**Calculated minimum direct gap, mean nearest-neighbour distance and effective electron mass of crystals of space group Cm**

The table lists minimum direct gap, mean nearest-neighbour distance and effective electron mass for 10 crystals of space group Cm. All values were calculated with r2SCAN in VASP.

```
crystal,minimum direct gap (eV),mean nearest-neighbour distance (Å),electron mass (mₑ)
Mg2GePbO4,2.019,2.04,1.121
MgGe2SnN4,1.761,1.91,0.609
TaNb5N6,0.851,2.21,0.499
Mg2SiSnO6,2.954,1.83,0.453
NaLiY2Te4,1.399,3.02,0.429
Al5GaSb2P4,0.993,2.42,0.353
Sc2AlGaSe6,0.769,2.52,0.333
Y2ScAlN4,1.621,2.15,0.316
AlGaIn2S5O,1.171,2.27,0.191
ZnCdHgTe3,0.679,2.71,0.058
```

In most cases, the crystal with the larger mean nearest-neighbour distance has the smaller minimum direct gap. An exception: NaLiY2Te4 has a larger mean nearest-neighbour distance than TaNb5N6 (3.02 Å against 2.21 Å), yet its minimum direct gap of 1.399 eV is larger than the 0.851 eV of TaNb5N6.